The table holds calculated volume per atom and density for 12 crystals that contain ruthenium. The method was r2SCAN, and the program was the unnamed code. The mean atomic mass needs no calculation of the crystal. The formula is enough.

| crystal | structure | volume per atom (Å³) | mean atomic mass (u) | density (g/cm³) |
|---|---|---|---|---|
| Al4CoRu3 | Im-3m | 12.85 | 58.8 | 7.6 |
| TiPtRu3Si5 | P4mm | 13.19 | 68.7 | 8.6 |
| Al2CuRu3 | P-3m1 | 13.05 | 70.1 | 8.9 |
| TiRuGe | P4/nmm | 16.12 | 73.9 | 7.6 |
| AlRu2Mo3 | P4/mmm | 14.73 | 86.2 | 9.7 |
| RuSe2 | Pa-3 | 17.74 | 86.3 | 8.1 |
| LiRuSn4 | I4/mcm | 20.71 | 97.1 | 7.8 |
| Ru2Mo | I4/mmm | 14.27 | 99.4 | 11.6 |
| TiTaRu2 | Heusler | 15.07 | 107.7 | 11.9 |
| AgPt2Ru | P3m1 | 15.32 | 149.8 | 16.2 |
| Pt3Ru | P4/mmm | 14.83 | 171.6 | 19.2 |
| RuPb2 | P4/mmm | 24.18 | 171.8 | 11.8 |

The density of TiTaRu2 is 11.9 g/cm³, close to the 11.8 g/cm³ of RuPb2. The mean atomic mass, however, is 107.7 u for TiTaRu2 and 171.8 u for RuPb2. Crystals with a higher density mostly have a higher mean atomic mass as well. The trend fails for Al2CuRu3 and LiRuSn4. Their density values are 8.9 g/cm³ and 7.8 g/cm³. Their mean atomic mass values are 70.1 u and 97.1 u. The mean atomic mass of Al2CuRu3 is lower, although its density is higher. Consider the volumes. Each atom in LiRuSn4 takes up 20.71 Å³, against 13.05 Å³ in Al2CuRu3. That is why LiRuSn4 is the less dense crystal even though its atoms are heavier. Density is mean atomic mass over volume per atom. The mean density is 14.7 g/cm³ for the 3 crystals that contain platinum. For the others it is 9.4 g/cm³.